HSE06 calculations with VASP 6.6.1 were performed for 9 crystals that contain sulfur, and the resulting minimum direct gaps are given in the table. The crystal structures were not relaxed in these calculations but taken from a prior relaxation with rev-vdW-DF2. The values of the mean atomic mass are derived from the composition alone and are not results of the calculations.

```json
[
  {"crystal": "HfS2", "structure": "CdI2 type", "minimum direct gap (eV)": 2.7, "mean atomic mass (u)": 80.87},
  {"crystal": "Ge2Sn2SeS7", "structure": "P3m1", "minimum direct gap (eV)": 1.2, "mean atomic mass (u)": 57.17},
  {"crystal": "ZrSn4Se2S8", "structure": "P3m1", "minimum direct gap (eV)": 1.8, "mean atomic mass (u)": 65.37},
  {"crystal": "Mg3CdS4", "structure": "P4mm", "minimum direct gap (eV)": 1.5, "mean atomic mass (u)": 39.20},
  {"crystal": "GeSn2Se3S3", "structure": "P3m1", "minimum direct gap (eV)": 1.1, "mean atomic mass (u)": 71.46},
  {"crystal": "Sn4TeSeS2", "structure": "Pm", "minimum direct gap (eV)": 1.1, "mean atomic mass (u)": 93.19},
  {"crystal": "WS2", "structure": "P6_3/mmc", "minimum direct gap (eV)": 2.3, "mean atomic mass (u)": 82.65},
  {"crystal": "HfSn2Se3S3", "structure": "P3m1", "minimum direct gap (eV)": 1.7, "mean atomic mass (u)": 83.22},
  {"crystal": "SnS2", "structure": "P6_3mc", "minimum direct gap (eV)": 2.2, "mean atomic mass (u)": 60.94}
]
```

Averaged over the 5 crystals that contain selenium, the minimum direct gap amounts to 1.4 eV. The average over the rest of the table is 2.2 eV. No clear relation between minimum direct gap and mean atomic mass is apparent in this set.